# Calculated density and minimum optical phonon frequency for crystals of space group I4/mcm

Calculations with PBEsol in Quantum ESPRESSO 7.5 gave the density and minimum optical phonon frequency listed here. The table holds 8 crystals of space group I4/mcm.

| crystal | density (g/cm³) | min. optical phonon at Γ (cm⁻¹) |
|---|---|---|
| AlInO3 | 6.37 | -278 |
| YAlO3 | 5.44 | -172 |
| LiHF2 | 2.48 | -101 |
| InSe | 6.11 | -35 |
| InTe | 6.62 | -33 |
| KAlTe2 | 4.31 | 61 |
| Zr2Ni | 7.54 | 125 |
| Ti2Fe | 5.81 | 134 |

Zr2Ni has the highest density, at 7.54 g/cm³. LiHF2 has the lowest, at 2.48 g/cm³. Minimum optical phonon frequency does not tell us much about density here. There is no clear pattern. Look for negative values in the phonon table. Each one is an imaginary frequency. Where one appears, the structure is not stable in this form.